Computed density, lattice parameter a and formation energy of crystals with the fluorite structure

The table lists the density, lattice parameter a and formation energy of 9 crystals with the fluorite structure, calculated with SevenNet-0 in SevenNet.

| crystal | density (g/cm³) | a (Å) | formation energy (eV/atom) |
|---|---|---|---|
| HfO2 | 10.70 | 5.0748 | -3.509 |
| MgF2 | 3.29 | 5.0117 | -3.341 |
| ZrO2 | 6.00 | 5.1491 | -3.310 |
| TiO2 | 4.73 | 4.8231 | -2.878 |
| CdF2 | 6.06 | 5.4832 | -2.157 |
| NiSi2 | 4.75 | 5.4374 | -0.375 |
| CoMo2 | 8.85 | 5.7312 | 0.510 |
| NiMo2 | 8.64 | 5.7745 | 0.535 |
| CoRu2 | 10.42 | 5.5010 | 0.556 |

- Lattice parameter a and formation energy mostly rise together: a larger lattice parameter a usually means a higher formation energy.
- An exception: the lattice parameter a of HfO2 is larger than that of TiO2 (5.0748 Å against 4.8231 Å), but its formation energy is lower (-3.509 eV/atom against -2.878 eV/atom).
- NiMo2 has the largest lattice parameter a in the table, 5.7745 Å, and TiO2 the smallest, 4.8231 Å.
- Though CdF2 and CoRu2 differ little in lattice parameter a (5.4832 Å against 5.5010 Å), their formation energies differ clearly (-2.157 eV/atom against 0.556 eV/atom).
- Along TiO2 4.8231 Å, ZrO2 5.1491 Å, HfO2 5.0748 Å, where one element is replaced by the next in its group, the lattice parameter a goes up and down.